Here are the calculated density of states near the Fermi level and work function of 9 films with (10-10) faces. Method: LDA, run in GPAW. Geometries were taken from an earlier relaxation with r2SCAN.

| crystal | crystal structure | film | DOS within 0.2 eV of the Fermi level (states/eV per atom) | work function (eV) |
|---|---|---|---|---|
| Y(10-10) | hcp | 12.5 Å | 2.0 | 3.4 |
| Hf(10-10) | hcp | 21.9 Å | 1.1 | 4.1 |
| ZrHfC2(10-10) | R-3m | 5.7 Å | 0.7 | 4.2 |
| NiAs(10-10) | NiAs type | 15.6 Å | 0.6 | 5.1 |
| WB2(10-10) | P6_3/mmc | 5.0 Å | 0.5 | 4.9 |
| AlInAs2(10-10) | P-3m1 | 13.3 Å | 0.4 | 5.1 |
| NbN(10-10) | NiAs type | 10.1 Å | 0.4 | 4.3 |
| AlP(10-10) | NiAs type | 12.4 Å | 0.2 | 5.7 |
| RhB(10-10) | NiAs type | 8.7 Å | 0.2 | 4.7 |

The work function and the density of states near the Fermi level mostly run against each other: a larger work function usually means a lower density of states near the Fermi level. NiAs(10-10) is an exception. Its work function is larger than that of NbN(10-10) (5.1 eV against 4.3 eV), but its density of states near the Fermi level is higher (0.6 states/eV per atom against 0.4 states/eV per atom). This also happens for AlInAs2(10-10) and RhB(10-10). AlInAs2(10-10) has the larger work function, 5.1 eV compared with 4.7 eV. Still, the density of states near the Fermi level of AlInAs2(10-10) is higher, 0.4 states/eV per atom compared with 0.2 states/eV per atom.